Crystals that contain fluorine: volume per atom and density

We calculated the volume per atom and density of 12 crystals that contain fluorine. The method was LDA, and the program was VASP 6.6.1. The mean atomic mass is not a calculated result. It follows directly from the chemical formula.

```
crystal                    volume per atom (Å³)  density (g/cm³)  mean atomic mass (u)
LiHF2 (C2/m)                                7.7             2.47                  11.5
NaF (rock salt)                            11.4             3.06                  21.0
CuF2 (P2_1/c)                              10.5             5.33                  33.8
GeF2 (CdI2 type)                           13.5             4.55                  36.9
BaLiF3 (cubic perovskite)                  11.9             5.63                  40.3
GaF (zinc blende)                          20.1             3.67                  44.4
CsCaF3 (cubic perovskite)                  17.2             4.44                  46.0
LaF3 (P6_3/mmc)                            12.9             6.29                  49.0
TlNiF3 (cubic perovskite)                  12.6             8.42                  64.0
TlCoF3 (cubic perovskite)                  13.0             8.21                  64.1
Cs2YTlF6 (Fm-3m)                           20.6             5.42                  67.3
La2Bi2S4OF (P-4m2)                         20.8             6.85                  85.9
```

The density of TlNiF3 is the highest in this set, at 8.42 g/cm³. At the other end, LiHF2 has a density of 2.47 g/cm³. In this table, density and mean atomic mass mostly rise together. A few crystals may depart from this. The trend does not hold for CuF2 and GaF. CuF2 has a higher density than GaF (5.33 g/cm³ and 3.67 g/cm³). Its mean atomic mass of 33.8 u is still lower than the 44.4 u of GaF. Density is mean atomic mass divided by volume per atom. The atoms of GaF are heavier on average than those of CuF2. The volume per atom, however, is 20.1 Å³ compared with 10.5 Å³. This is why GaF has the lower density. Another exception is found for BaLiF3 and CsCaF3. The density of BaLiF3 is higher, at 5.63 g/cm³ compared with 4.44 g/cm³ for CsCaF3. Yet the mean atomic mass of BaLiF3 is lower, at 40.3 u compared with 46.0 u. CsCaF3 has heavier atoms than BaLiF3 but is still the less dense crystal. This follows entirely from the room its atoms take up. The volume per atom of CsCaF3 is 17.2 Å³, while that of BaLiF3 is 11.9 Å³. Compare CuF2 and Cs2YTlF6. Their densities are 5.33 g/cm³ and 5.42 g/cm³, nearly equal. Their mean atomic masses are 33.8 u and 67.3 u, clearly different. The mean density is 7.35 g/cm³ for the 3 crystals that contain thallium. It is 4.70 g/cm³ for all other crystals listed.

The volumes in this study come from LDA, which usually underestimates them slightly. The densities are therefore expected to be slightly too high.